Calculated minimum direct gap, ionisation energy and electron affinity for films with (110) faces

For 7 films with (110) faces, the minimum direct gap, ionisation energy and electron affinity were calculated with r2SCAN using VASP, and the table gives the results.

| crystal | crystal structure | film | minimum direct gap (eV) | ionisation energy (eV) | electron affinity (eV) |
|---|---|---|---|---|---|
| SiGeO4(110) | I4_1md | 8.6 Å | 3.758 | 8.89 | 5.131 |
| Ag2O3(110) | Fdd2 | 12.1 Å | 0.225 | 6.36 | 6.144 |
| SiN2(110) | Pa-3 | 9.4 Å | 1.161 | 5.81 | 4.787 |
| CsCl(110) | CsCl type | 14.1 Å | 5.157 | 5.68 | 0.521 |
| TlI(110) | CsCl type | 8.9 Å | 2.382 | 5.67 | 3.585 |
| TiO2(110) | rutile | 6.5 Å | 2.801 | 7.85 | 5.049 |
| ZrGeTe4(110) | Cmc2_1 | 11.6 Å | 0.665 | 4.87 | 4.248 |

Where the electron affinity is larger, the ionisation energy is usually higher too. ZrGeTe4(110) and CsCl(110) run against this tendency: ZrGeTe4(110) has the larger electron affinity (4.248 eV against 0.521 eV), yet its ionisation energy is lower, 4.87 eV against 5.68 eV. Averaged over the 3 crystals that contain oxygen, the ionisation energy is 7.70 eV, against 5.51 eV for the rest. SiGeO4(110) has the highest ionisation energy, 8.89 eV, while ZrGeTe4(110) has the lowest, 4.87 eV.